Computed ionisation energy, electron affinity and band gap for films that contain gallium

We collect here the ionisation energy, electron affinity and band gap of 12 films that contain gallium. vdW-DF-cx calculations in SIESTA provide every value. All calculations start from structures that PBE had already relaxed.

| crystal | crystal structure | film | ionisation energy (eV) | electron affinity (eV) | band gap (eV) |
|---|---|---|---|---|---|
| ScGa3N4(10-10) | – | 11 Å, Sc at the surface | 3.146 | 1.66 | 1.48 |
| Al3Ga2N5(11-20) | – | 8 Å, Ga at the surface | 5.936 | 3.58 | 2.36 |
| Ga2InAs3(11-20) | P3m1 | 4.2 Å | 5.209 | 3.58 | 1.63 |
| GaInSb2(11-20) | P3m1 | 4.5 Å | 4.982 | 3.58 | 1.40 |
| AlGa2SbAs2(100) | I-4m2 | 4.2 Å | 4.893 | 3.75 | 1.15 |
| Ga3AlN4(10-10) | – | 11 Å, Al at the surface | 5.437 | 3.82 | 1.62 |
| GaN(10-10) | – | 11 Å, Ga at the surface | 5.643 | 4.15 | 1.49 |
| Ga2SbAs(010) | Pmc2_1 | 14.6 Å | 4.403 | 4.16 | 0.24 |
| GaIn3Sb4(010) | Cm | 6.9 Å | 4.561 | 4.26 | 0.30 |
| Ga3InN4(10-10) | – | 11 Å, In at the surface | 4.723 | 4.30 | 0.43 |
| GaInN2(11-20) | R3m | 5.1 Å | 5.057 | 4.49 | 0.56 |
| Ga3AsP2(11-20) | P3m1 | 5.9 Å | 5.204 | 4.77 | 0.43 |

Of all entries, Al3Ga2N5(11-20) shows the highest ionisation energy (5.936 eV), while ScGa3N4(10-10) shows the lowest (3.146 eV). A higher ionisation energy usually goes with a larger band gap, although the trend is not strict.

Compare Ga3AsP2(11-20) with ScGa3N4(10-10): the ionisation energy of Ga3AsP2(11-20), 5.204 eV, exceeds that of ScGa3N4(10-10), 3.146 eV, yet the band gap of Ga3AsP2(11-20), 0.43 eV, is smaller than the 1.48 eV of ScGa3N4(10-10). Of the crystals in the table, 3 contain aluminium. Their mean ionisation energy is 5.422 eV, against 4.770 eV for the remainder. With almost equal ionisation energy (5.209 eV for Ga2InAs3(11-20), 5.204 eV for Ga3AsP2(11-20)), the two crystals still reach quite different values of band gap, 1.63 eV and 0.43 eV.